## Crystals of the NiAs type: Fermi velocity and maximum atomic spin moment

For 6 crystals of the NiAs type, the Fermi velocity and maximum atomic spin moment were calculated with PBEsol, using the unnamed plane-wave code, and are given below.

```
crystal	mean Fermi velocity (×10⁵ m/s)	max. spin moment of an atom (μB)
SmY	0.7	5.99
CrTe	3.7	3.17
CrSb	4.4	2.57
MnAs	3.3	2.40
CrS	3.1	2.20
VSe	2.6	1.70
```

No clear relation between the Fermi velocity and the maximum atomic spin moment was seen in this table.